We calculated the band gap and effective electron mass of 7 crystals that contain tungsten with WC as implemented in GPAW 26.7.0, and the values are collected in the table. Before the properties were calculated, each structure had been relaxed at the PBEsol level. The mean atomic mass in the table was obtained from the chemical formula and was not a result of the calculations.

```
crystal   structure  mean atomic mass (u)  band gap (eV)  electron mass (mₑ)
HfWO5        Pmc2_1                    63          0.639                 1.6
WO3          P2_1/c                    58          1.489                 0.6
WSnO5        Pmc2_1                    55          1.184                 1.2
Ba2CaWO6       I4/m                    59          2.913                 0.8
Li2WGeO6       P4/m                    37          1.651                 0.4
Li2TiWO6       P4/m                    34          1.554                 0.5
TiWO5        Pmc2_1                    45          0.859                 0.9
```

A tendency was seen for the band gap to be smaller in crystals with a larger effective electron mass. An exception was Ba2CaWO6, whose effective electron mass of 0.8 mₑ exceeded the 0.5 mₑ of Li2TiWO6, while its band gap of 2.913 eV was larger than the 1.554 eV of Li2TiWO6. With 2.913 eV, Ba2CaWO6 showed the largest band gap of all entries. At the other end, the band gap of HfWO5 was 0.639 eV.